This table lists lattice parameter a, elastic constant C11 and band gap for 6 crystals of space group I-42d. All values were calculated with PBE in VASP.

| crystal | a (Å) | C11 (GPa) | band gap (eV) |
|---|---|---|---|
| SiS2 | 5.6421 | 49.90 | 3.293 |
| BeSiAs2 | 5.3713 | 133.55 | 1.054 |
| LiInSe2 | 6.0400 | 39.98 | 1.571 |
| CdZnS2 | 5.7102 | 81.70 | 1.415 |
| BeGeAs2 | 5.4467 | 120.26 | 0.624 |
| LiBS2 | 5.3692 | 132.18 | 2.508 |

Where the lattice parameter a is larger, the elastic constant C11 is usually lower. BeSiAs2 and LiBS2 run against this tendency. The lattice parameter a of BeSiAs2 is larger, at 5.3713 Å against 5.3692 Å. Yet its elastic constant C11 is higher, at 133.55 GPa against 132.18 GPa. The elastic constant C11 ranges from 39.98 GPa for LiInSe2 to 133.55 GPa for BeSiAs2. Measured band gaps are usually larger than those from PBE.